The table lists the band gaps of 11 crystals that contain aluminium, calculated with rSCAN in VASP 6.6.1. A relaxation with PBEsol precedes these calculations and supplies the crystal structures. The calculations do not produce the mean atomic mass. It comes directly from the chemical formula.

```json
[
  {"crystal": "AlGaBi2", "structure": "P3m1", "mean atomic mass (u)": 129, "band gap (eV)": 0.00},
  {"crystal": "AlGa3In2As5P", "structure": "Cm", "mean atomic mass (u)": 73, "band gap (eV)": 0.83},
  {"crystal": "Al3NiRu3", "structure": "Cm", "mean atomic mass (u)": 63, "band gap (eV)": 0.00},
  {"crystal": "Al8Cu2PtIr", "structure": "P422", "mean atomic mass (u)": 61, "band gap (eV)": 0.00},
  {"crystal": "AlGa2In3N6", "structure": "Cm", "mean atomic mass (u)": 50, "band gap (eV)": 0.83},
  {"crystal": "Sr2NbAlO6", "structure": "P4/mmm", "mean atomic mass (u)": 39, "band gap (eV)": 0.84},
  {"crystal": "AlFe3AuB7", "structure": "Pm", "mean atomic mass (u)": 39, "band gap (eV)": 0.00},
  {"crystal": "AlGaO3", "structure": "R3c", "mean atomic mass (u)": 29, "band gap (eV)": 4.65},
  {"crystal": "ScAlO3", "structure": "R3c", "mean atomic mass (u)": 24, "band gap (eV)": 5.32},
  {"crystal": "ScAl3O6", "structure": "R3", "mean atomic mass (u)": 22, "band gap (eV)": 5.75},
  {"crystal": "Al2O3", "structure": "R-3c", "mean atomic mass (u)": 20, "band gap (eV)": 7.00}
]
```

Among the 5 crystals that contain oxygen, the mean band gap is 4.71 eV, against 0.28 eV for all other entries. In general, the mean atomic mass falls as the band gap rises, although not in every case. Counter to this tendency, the mean atomic mass of AlGa3In2As5P (73 u) is higher than that of AlFe3AuB7 (39 u), even though the band gap of AlGa3In2As5P is larger (0.83 eV vs 0.00 eV).